Crystals of space group P3m1: maximum zone-centre phonon frequency without LO shift, basal-plane lattice thermal conductivity at 300 K, minimum optical phonon frequency and formation energy

This table gives calculated maximum zone-centre phonon frequency without LO shift, basal-plane lattice thermal conductivity at 300 K, minimum optical phonon frequency and formation energy for 6 crystals of space group P3m1. The calculations used r2SCAN and were run in the unnamed plane-wave code.

\begin{tabular}{lrrrr}
\hline
crystal & max. phonon at Γ, no LO shift (cm⁻¹) & basal-plane lattice thermal conductivity at 300 K (W/(m K)) & min. optical phonon at Γ (cm⁻¹) & formation energy (eV/atom) \\
\hline
AlGaInN3 & 775 & 93.8 & 90.9 & -0.6868 \\
Ga3InAs2P2 & 367 & 21.3 & 43.2 & -0.4138 \\
Al6Sb2AsP3 & 452 & 39.2 & 41.8 & -0.4959 \\
Mg2ZnCdTe4 & 280 & 5.8 & 25.7 & -0.7934 \\
Cd6SeS5 & 294 & 8.2 & 23.7 & -0.8131 \\
HgCdTe2 & 139 & 1.4 & 22.0 & -0.3753 \\
\hline
\end{tabular}

Of all entries, HgCdTe2 has the highest formation energy (-0.3753 eV/atom) and Cd6SeS5 the lowest formation energy (-0.8131 eV/atom). Sorting by basal-plane lattice thermal conductivity at 300 K leaves the formation energy scattered without a visible pattern.